Calculated values of the distance to the site's neighbours and substitution energy are reported for 11 point defects in crystals that contain hafnium. VASP was used throughout, with PBEsol as the method.

```
crystal     crystal structure                                                              defect  mean distance to neighbours (Å)  substitution energy (eV)
Zr3Hf2NbN6               P2/m                                           O-doped, cell of 24 atoms                            2.315                      -1.3
HfWO5                    Pmma                                          Ta-doped, cell of 28 atoms                            1.967                      -1.1
HfTeSe                      –                                    S-doped, sheet, cell of 36 atoms                            2.511                      -0.4
ZrHf                  WC type  Nb-doped, −3% biaxial strain in the (0001) plane, cell of 36 atoms                            3.071                       0.4
HfSiC2                    R3m                                          Al-doped, cell of 28 atoms                            2.103                       0.8
HfZn2             cubic Laves                                          Mn-doped, cell of 24 atoms                            2.952                       1.0
HfTiSi3Ge                  Cm                                          Mo-doped, cell of 24 atoms                            2.681                       1.6
ZrHfO4                  P-4m2                                           Y-doped, cell of 24 atoms                            2.281                       2.2
HfB2                   P6/mmm                                           N-doped, cell of 24 atoms                            1.826                       3.5
ZrHfCN                    R3m                                          Na-doped, cell of 28 atoms                            2.395                       4.5
Sr3Hf2TaO9             P4/mmm                                          Cl-doped, cell of 30 atoms                            2.437                       4.9
```

When the substitution energy is compared with the distance to the site's neighbours, no clear pattern emerges. The lowest substitution energy is obtained for O-doped Zr3Hf2NbN6, with -1.3 eV, and the highest for Cl-doped Sr3Hf2TaO9, with 4.9 eV. The distance to the site's neighbours of O-doped Zr3Hf2NbN6 and Y-doped ZrHfO4 is almost the same (2.315 Å and 2.281 Å), but their substitution energy differs clearly (-1.3 eV and 2.2 eV).